The table below lists the minimum direct gap and formation energy of 11 crystals that contain carbon, calculated with r2SCAN in VASP.

```
crystal	minimum direct gap (eV)	formation energy (eV/atom)
GeSn6C5 (P31m)	0.37	0.697
HfSi2C3 (I-4m2)	0.62	-0.179
Si2PbC3 (P3m1)	1.37	0.465
ZrSi7C8 (Pm)	1.99	-0.236
SiGe2C3 (P3m1)	2.48	0.218
YScC3N6 (Cm)	2.58	-0.925
Si2SnC3 (P6_3mc)	2.83	0.156
Si4SnC5 (R3m)	2.90	-0.025
SrC2S2N2 (C2/c)	4.29	-0.626
GeCO4 (I-4)	5.91	-1.404
MgCO3 (R-3c)	6.31	-2.250
```

In terms of formation energy, GeSn6C5 comes out on top with 0.697 eV/atom, and MgCO3 at the bottom with -2.250 eV/atom. A larger minimum direct gap mostly goes together with a lower formation energy in this table.

An exception is found for SiGe2C3 and HfSi2C3: SiGe2C3 has the larger minimum direct gap of the two (2.48 eV against 0.62 eV), yet its formation energy is higher (0.218 eV/atom against -0.179 eV/atom). This is also observed for Si2SnC3 and ZrSi7C8. Here, Si2SnC3 is found to have the larger minimum direct gap of the two (2.83 eV, against 1.99 eV for ZrSi7C8), but a formation energy of 0.156 eV/atom, which is higher than the -0.236 eV/atom of ZrSi7C8. Of the crystals listed, 6 contain silicon. Their mean formation energy is 0.067 eV/atom, against -0.902 eV/atom for the remainder.